**Films with (11-20) faces, mean nearest-neighbour distance and surface energy**

I ran EAM calculations in LAMMPS for 10 films with (11-20) faces, and the table collects their mean nearest-neighbour distance and surface energy.

| crystal | crystal structure | film | mean nearest-neighbour distance (Å) | surface energy (J/m²) |
|---|---|---|---|---|
| CoCu(11-20) | WC type | 5.0 Å | 2.463 | 2.0 |
| CuAg(11-20) | P3m1 | 8.2 Å | 2.554 | 1.1 |
| Al2NiAg(11-20) | R3m | 8.6 Å | 2.616 | 1.2 |
| Ni4PdPt2(11-20) | R3m | 6.6 Å | 2.512 | 2.1 |
| AlAg(11-20) | R-3m | 10.4 Å | 2.788 | 1.1 |
| AlCuAg2(11-20) | P3m1 | 8.5 Å | 2.663 | 1.2 |
| AlNi(11-20) | P3m1 | 5.4 Å | 2.458 | 1.6 |
| Fe3CoNiPt(11-20) | P3m1 | 7.9 Å | 2.420 | 2.1 |
| AlCu(11-20) | WC type | 13.8 Å | 2.558 | 1.4 |
| CoAg(11-20) | WC type | 6.7 Å | 2.541 | 1.3 |

Averaged over the 5 crystals that contain silver, the surface energy is 1.2 J/m², against 1.8 J/m² for the rest. Where the surface energy is higher, the mean nearest-neighbour distance is usually smaller. Al2NiAg(11-20) does not fit the trend. Compared with CuAg(11-20), its surface energy is higher (1.2 J/m² against 1.1 J/m²), while its mean nearest-neighbour distance is larger (2.616 Å against 2.554 Å).